## Mean nearest-neighbour distance, ionisation energy and band gap across a set of films that contain arsenic

We calculated the mean nearest-neighbour distance, ionisation energy and band gap of 8 films that contain arsenic with PBE, running the calculations in GPAW. The table gathers the results.

\begin{tabular}{lrrrrr}
\hline
crystal & crystal structure & film & mean nearest-neighbour distance (Å) & ionisation energy (eV) & band gap (eV) \\
\hline
AlAs(11-20) & wurtzite & 10.1 Å & 2.46 & 5.44 & 1.556 \\
Ga5Sb2As3(010) & Cm & 8.4 Å & 2.52 & 4.79 & 0.881 \\
Al3AsP2(010) & Imm2 & 11.8 Å & 2.38 & 5.48 & 1.081 \\
Al3As2P(11-20) & P3m1 & 4.0 Å & 2.37 & 5.76 & 2.046 \\
Al2AsP(11-20) & P3m1 & 11.9 Å & 2.39 & 5.48 & 1.608 \\
AlGa2SbAs2(010) & Imm2 & 12.5 Å & 2.52 & 4.73 & 0.660 \\
Al2B3As5(100) & C2 & 4.1 Å & 2.10 & 4.53 & 0.252 \\
CuAgAs2S2(100) & Pmn2\_1 & 3.9 Å & 2.28 & 5.11 & 0.351 \\
\hline
\end{tabular}

For band gap, the table runs from 0.252 eV for Al2B3As5(100) up to 2.046 eV for Al3As2P(11-20). There is a tendency here, though not a strict law. A larger band gap generally goes with a higher ionisation energy. Not every pair follows this rule. AlAs(11-20) has a larger band gap than Al3AsP2(010) (1.556 eV against 1.081 eV), yet its ionisation energy is lower: 5.44 eV against 5.48 eV. A mean band gap of 1.578 eV for the 3 crystals that contain phosphorus stands against 0.740 eV for all the others.